**Calculated densities of states near the Fermi level of crystals that contain silicon**

The table lists densities of states near the Fermi level for 9 crystals that contain silicon, calculated with optB88-vdW in SIESTA. A prior relaxation with PBE supplies the structures used here. The mean atomic mass is not a calculated result. It follows from the formula.

| crystal | structure | DOS within 0.2 eV of the Fermi level (states/eV per atom) | mean atomic mass (u) |
|---|---|---|---|
| CoPd3Si4 | Pm | 0.284 | 61 |
| HfTiSi4 | Amm2 | 0.232 | 56 |
| Mn3FeSi4 | R3 | 0.757 | 42 |
| Cs3NbAl2Si3 | P-62m | 0.829 | 70 |
| MoSiGe | Cmmm | 0.153 | 66 |
| SiC | rock salt | 0.152 | 20 |
| Ti3WSi4 | Pmm2 | 0.510 | 55 |
| WMoSi4 | C2/m | 0.085 | 65 |
| CoNi3Si4 | Pm | 0.291 | 43 |

The highest density of states near the Fermi level belongs to Cs3NbAl2Si3 (0.829 states/eV per atom), the lowest to WMoSi4 (0.085 states/eV per atom). The density of states near the Fermi level and the mean atomic mass show no clear relation here. The mean atomic mass of MoSiGe, 66 u, differs clearly from that of SiC, 20 u, although their densities of states near the Fermi level are close (0.153 states/eV per atom and 0.152 states/eV per atom).